**Crystals that contain strontium: volume per atom and band gap**

This entry gives volume per atom and band gap for 13 crystals that contain strontium. The values come from SCAN calculations in VASP 6.6.1. The mean atomic mass is given for reference. It follows directly from the formula.

| crystal | structure | volume per atom (Å³) | band gap (eV) | mean atomic mass (u) |
|---|---|---|---|---|
| SrGa2Au3 | P6/mmm | 19.986 | 0.000 | 136.33 |
| SrPd2BiP | I4mm | 21.672 | 0.000 | 108.08 |
| Sr2CaTe3 | P-3m1 | 35.886 | 2.060 | 99.69 |
| Sr3BiN | Pm-3m | 28.525 | 0.442 | 97.17 |
| SrGa2Ag3 | P6/mmm | 20.459 | 0.000 | 91.78 |
| SrPbO2 | P4/mmm | 17.362 | 0.444 | 81.70 |
| Sr3SbN | Pm-3m | 27.920 | 0.513 | 79.73 |
| SrNiWPbO6 | F-43m | 12.261 | 2.475 | 63.33 |
| BaSrHfNbO6 | F-43m | 13.717 | 0.000 | 59.23 |
| SrAgO2 | P4/mmm | 14.758 | 0.000 | 56.87 |
| Sr4MgZnN4 | Cmmm | 19.506 | 0.488 | 49.62 |
| Sr2ZrSnO6 | Fm-3m | 13.787 | 4.946 | 48.12 |
| SrTiO3 | I4/mcm | 11.911 | 2.309 | 36.70 |

Volume per atom and mean atomic mass tend to rise together. Where the volume per atom is larger, the mean atomic mass is mostly higher. Sr3BiN goes against this: its volume per atom is larger than that of SrGa2Au3 (28.525 Å³ against 19.986 Å³), yet its mean atomic mass is lower (97.17 u against 136.33 u). Sr4MgZnN4 against SrNiWPbO6 is likewise an exception. Volume per atom: 19.506 Å³ for Sr4MgZnN4, 12.261 Å³ for SrNiWPbO6. Mean atomic mass: 49.62 u for Sr4MgZnN4, 63.33 u for SrNiWPbO6. So Sr4MgZnN4 has the larger volume per atom but the lower mean atomic mass. For volume per atom, the top value is 35.886 Å³, for Sr2CaTe3. The bottom value is 11.911 Å³, for SrTiO3. The mean volume per atom is 13.966 Å³ over the 6 crystals that contain oxygen. Over the others it is 24.851 Å³.